The table lists the distance to the site's neighbours and change in volume per atom of 12 point defects in crystals that contain barium, calculated with SevenNet-l3i5 in SevenNet.

```
crystal	crystal structure	defect	mean distance to neighbours (Å)	change in volume (%)
BaSrHfTaO6	F-43m	Sn-doped, cell of 40 atoms	2.0766	0.7
BaSrHf2O6	Imm2	4.17% F	2.2334	0.5
Ba2Bi	I4/mmm	10% Sn	3.7457	0.1
BaNiS2	P4/nmm	12.5% Fe	2.3027	0.5
Ba2HfTiO6	Fm-3m	Ga-doped, cell of 40 atoms	2.0887	-1.0
Ba2MgGa7	P-4m2	Sn-doped, cell of 40 atoms	2.7812	0.8
Ba2IrO4	I4/mmm	S-doped, cell of 35 atoms	2.3548	2.7
BaZrO3	cubic perovskite	16.7% N	2.1839	1.9
BaTiO3	Pmm2	5.56% C, +1.5% biaxial strain in the (100) plane	1.9957	1.6
BaBiO3	R-3	P-doped, cell of 30 atoms	2.5182	3.4
BaSi2	CdI2 type	16.7% Ta	2.7139	2.5
BaLaAlS4	P2_1/m	Sc-doped, cell of 28 atoms	2.7028	-1.7
```

The distance to the site's neighbours and the change in volume per atom show no evident connection here. Dividing the table by whether the crystals contain oxygen gives 7 crystals with a mean distance to the site's neighbours of 2.2073 Å and a remainder with a mean of 2.8493 Å.